Calculated values for point defects in crystals that contain silver: defect formation energy and maximum gap near the Fermi level

Collected below are the defect formation energy and maximum gap near the Fermi level of 12 point defects in crystals that contain silver, obtained from r2SCAN calculations carried out with VASP 6.6.1.

| crystal | crystal structure | defect | defect formation energy (eV) | max. gap near the Fermi level (eV) |
|---|---|---|---|---|
| BaTiAg2S4 | I222 | Ba vacancy, cell of 31 atoms | 6.487 | 0.732 |
| SrAgBiSe3 | P2_1/m | Bi vacancy, cell of 23 atoms | 3.308 | 1.699 |
| AgBr | rock salt | Ag interstitial, cell of 33 atoms | 1.909 | 0.947 |
| AgHgAsS3 | Cc | S vacancy (next to 2 Ag, 1 As and 1 Hg), cell of 35 atoms | 1.746 | 1.104 |
| Ag2PdO2 | Immm | Pd vacancy, cell of 34 atoms | 1.739 | 0.250 |
| AlAgO2 | R-3m | Ag vacancy, cell of 27 atoms | 1.467 | 2.019 |
| ScZrAgS4 | Imma | Ag vacancy, cell of 27 atoms | 1.288 | 1.002 |
| Cu2AgAsS4 | I-42m | H interstitial, cell of 41 atoms | 0.917 | 0.475 |
| Cu3AgO2 | R-3m | Ag vacancy, cell of 23 atoms | 0.666 | 1.017 |
| CdAg2GeTe4 | I-4 | Ag vacancy (site 1 of 2), cell of 31 atoms | 0.658 | 0.473 |
| Ag10SbPS8 | Cm | Ag vacancy (site 3 of 6), cell of 39 atoms | 0.463 | 1.253 |
| Ga2Ag2Te3S | C2 | S-on-Te antisite (site 1 of 2), cell of 32 atoms | −0.305 | 0.862 |

- Within this set, the Ag vacancy in AlAgO2 shows the largest maximum gap near the Fermi level and the Pd vacancy in Ag2PdO2 the smallest.
- No clear relation between defect formation energy and maximum gap near the Fermi level emerges from this table.
- Despite an almost equal defect formation energy, 1.746 eV for the S vacancy in AgHgAsS3 and 1.739 eV for the Pd vacancy in Ag2PdO2, the two crystals show a distinctly different maximum gap near the Fermi level: 1.104 eV and 0.250 eV, respectively.

The defects are neutral, and their energies refer to atoms exchanged with the pure elements.